Formation energy, mean nearest-neighbour distance and density across crystals that contain nitrogen

Here are 8 crystals that contain nitrogen with their formation energy, mean nearest-neighbour distance and density. The values come from PBE calculations run in VASP.

| crystal | formation energy (eV/atom) | mean nearest-neighbour distance (Å) | density (g/cm³) |
|---|---|---|---|
| Al3Ga2BN6 (P3m1) | −0.8734 | 1.8290 | 4.3 |
| In3BN4 (Cmc2_1) | 0.0976 | 1.8670 | 6.7 |
| ZnIn6SiN8 (P3m1) | −0.0475 | 1.9945 | 6.4 |
| TiNbCr2N2 (P4mm) | −0.9549 | 2.0473 | 7.0 |
| Ti2CrMo3N6 (P-31m) | −0.8350 | 2.1174 | 7.5 |
| GaCu2IN2 (I-4m2) | 0.3679 | 2.1907 | 6.9 |
| Y2Sc9GaN12 (C2/m) | −1.6677 | 2.2433 | 4.7 |
| Al2TeN (R-3m) | 0.0035 | 2.4096 | 5.1 |

Within this table, knowing the mean nearest-neighbour distance doesn't help much in guessing the density. The largest mean nearest-neighbour distance belongs to Al2TeN (2.4096 Å), the smallest to Al3Ga2BN6 (1.8290 Å).